### Crystals that contain copper and their calculated density and volume per atom

This table gives the density and volume per atom of 6 crystals that contain copper, as obtained from PBE calculations carried out in VASP 6.6.1. The mean atomic mass in the table is not a result of the calculations. It follows directly from the chemical formula.

```
crystal     structure  density (g/cm³)  volume per atom (Å³)  mean atomic mass (u)
AlNiCuPt        F-43m            10.86                  13.2                    86
Cu2Rh          I4/mmm             9.94                  12.8                    77
Cu5Sn3          P-6m2             8.03                  17.4                    84
Ca4Cu2PbBi       R-3m             5.46                  26.8                    88
Sr4CuAgO8        C2/m             5.40                  14.3                    46
GaInCu2Se4       Ama2             5.38                  24.2                    78
```

Looking down the table, one sees that the volume per atom mostly runs opposite to the density: crystals with a higher density usually have a smaller volume per atom. The trend does not hold for AlNiCuPt and Cu2Rh. Although AlNiCuPt has the higher density of the two (10.86 g/cm³ against 9.94 g/cm³), its volume per atom is larger than that of Cu2Rh (13.2 Å³ against 12.8 Å³). Its larger volume per atom would make AlNiCuPt less dense, but its mean atomic mass of 86 u, against 77 u for Cu2Rh, more than makes up for this. Density is mean atomic mass divided by volume per atom, which explains the result completely. The highest density in the table belongs to AlNiCuPt, with 10.86 g/cm³, and the lowest density to GaInCu2Se4, with 5.38 g/cm³. Although the density of Ca4Cu2PbBi (5.46 g/cm³) is close to that of Sr4CuAgO8 (5.40 g/cm³), the two differ clearly in volume per atom, with 26.8 Å³ and 14.3 Å³.